Listed here are 7 crystals of the NiAs type together with their lattice parameter c, density and volume per atom, as calculated in SIESTA at the vdW-DF-cx level. No calculation is needed for the mean atomic mass, which is determined by the formula.

| crystal | c (Å) | density (g/cm³) | mean atomic mass (u) | volume per atom (Å³) |
|---|---|---|---|---|
| PtTe | 5.58 | 12.064 | 161.3 | 22.21 |
| NbN | 5.55 | 8.386 | 53.5 | 10.59 |
| NiTe | 5.27 | 8.380 | 93.1 | 18.46 |
| ZrTe | 7.91 | 7.611 | 109.4 | 23.87 |
| ZrN | 5.67 | 7.037 | 52.6 | 12.42 |
| GaS | 6.52 | 4.581 | 50.9 | 18.45 |
| TiAl | 9.26 | 3.743 | 37.4 | 16.60 |

The density and the lattice parameter c tend to move in opposite directions across the table. PtTe and NiTe run against this trend. The lattice parameter c of PtTe is larger (5.58 Å versus 5.27 Å), while its density is higher (12.064 g/cm³ versus 8.380 g/cm³). TiAl has the largest lattice parameter c in the table, at 9.26 Å, while NiTe has the smallest, at 5.27 Å. PtTe and NbN have almost the same lattice parameter c (5.58 Å and 5.55 Å) but clearly different values of density (12.064 g/cm³ and 8.386 g/cm³).